Here we collect 13 sheets that contain selenium. For each, the interlayer binding energy, mean nearest-neighbour distance and layer spacing were calculated with SevenNet-l3i5+D3(BJ), using SevenNet 0.13.0.

```
crystal                             form  binding energy of the two layers (J/m²)  mean nearest-neighbour distance (Å)  layer spacing (Å)
MoTeSe           turned 180°, Se over Mo                                     0.56                                 2.60             6.6654
MoSe2            turned 180°, Se over Mo                                     0.52                                 2.53             6.4431
HfSe2      parallel, Se over a deeper Se                                     0.40                                 2.67             6.1590
Bi2TeSe2         turned 180°, Se over Te                                     0.36                                 2.94            10.0338
BiSbTe2Se           parallel, Te over Sb                                     0.35                                 3.01            10.2821
GeSeS             turned 180°, Se over S                                     0.22                                 2.48             6.4078
Sb2TeSe2            parallel, Se over Te                                     0.21                                 2.90            10.8002
Ga2SeS               parallel, Se over S                                     0.21                                 2.41             8.2610
Sb2Te2Se         turned 180°, Se over Te                                     0.21                                 2.94            11.1330
Bi2Se3              parallel, Se over Se                                     0.20                                 2.90            10.6730
BiSbSe3             parallel, Se over Se                                     0.20                                 2.86            10.6303
In2TeSe          turned 180°, Se over Te                                     0.16                                 2.76             9.5347
Al2SeS            turned 180°, Se over S                                     0.15                                 2.39             8.5485
```

There is a general tendency for the layer spacing to be larger in crystals whose mean nearest-neighbour distance is larger. Not every pair follows this. Although HfSe2 has a larger mean nearest-neighbour distance than Al2SeS (2.67 Å against 2.39 Å), its layer spacing is smaller (6.1590 Å against 8.5485 Å).